Mean nearest-neighbour distance, band gap and density of crystals of space group R3m that contain bromine from calculation

For 12 crystals of space group R3m that contain bromine, the mean nearest-neighbour distance, band gap and density were calculated with PBEsol using the unnamed plane-wave code and are given below. The column with the mean atomic mass follows from the formula alone. Results with PBEsol usually underestimate band gaps relative to measurement.

```
crystal      mean atomic mass (u)  mean nearest-neighbour distance (Å)  band gap (eV)  density (g/cm³)
K2BrClO6                     29.0                                 1.84           4.32             2.87
KBrO3                        33.4                                 1.91           3.63             3.31
RbBrO3                       42.7                                 1.94           3.81             3.99
Rb2IBrO6                     47.4                                 2.01           3.15             4.37
GaAgBrN                      67.9                                 2.16           0.00             6.66
Ca2BrF3                      36.2                                 2.37           4.61             3.43
Cs2TiBr3Cl3                  73.3                                 2.69           1.64             3.85
Cs2WBr3Cl3                   88.4                                 2.70           0.00             4.73
K2Li2AsBr                    41.2                                 2.87           0.33             2.10
CsGeBr3                      89.1                                 2.87           0.47             4.48
LiTlIBr                     104.5                                 2.97           1.80             5.85
KLiIBr                       63.2                                 3.00           3.58             3.48
```

As a tendency, the band gap is smaller for the crystals with a higher mean atomic mass. The tendency fails for LiTlIBr and GaAgBrN. Although LiTlIBr has the higher mean atomic mass, 104.5 u against 67.9 u, its band gap of 1.80 eV is larger than the 0.00 eV of GaAgBrN. Averaged over the 4 crystals that contain oxygen, the band gap is 3.73 eV, compared with 1.55 eV for the rest.